Effective hole mass and band gap of crystals that contain chlorine

The table below lists effective hole mass and band gap for 9 crystals that contain chlorine. All values were calculated with PBEsol in VASP.

```json
[
  {"crystal": "Mg4AsBr4Cl", "structure": "P-6", "hole mass (mₑ)": 1.9, "band gap (eV)": 1.8},
  {"crystal": "CaSnNCl", "structure": "R3m", "hole mass (mₑ)": 0.8, "band gap (eV)": 1.7},
  {"crystal": "Na5BrCl4", "structure": "R-3m", "hole mass (mₑ)": 1.2, "band gap (eV)": 4.1},
  {"crystal": "KBe2BCl2O3", "structure": "R32", "hole mass (mₑ)": 2.0, "band gap (eV)": 5.7},
  {"crystal": "K4TaGaCl12", "structure": "R-3m", "hole mass (mₑ)": 2.1, "band gap (eV)": 1.4},
  {"crystal": "Na5Br2Cl3", "structure": "Immm", "hole mass (mₑ)": 1.3, "band gap (eV)": 4.2},
  {"crystal": "BaSnNCl", "structure": "R3m", "hole mass (mₑ)": 0.7, "band gap (eV)": 1.5},
  {"crystal": "CsScCl4", "structure": "P4_2/nmc", "hole mass (mₑ)": 2.0, "band gap (eV)": 4.6},
  {"crystal": "Rb3Mo2Cl9", "structure": "P6_3/mmc", "hole mass (mₑ)": 3.2, "band gap (eV)": 0.6}
]
```

The effective hole mass of Rb3Mo2Cl9 is the largest here, 3.2 mₑ. The effective hole mass of BaSnNCl is the smallest, 0.7 mₑ. Effective hole mass and band gap don't seem to be related here in any clear way. PBEsol usually underestimates band gaps compared with measurements.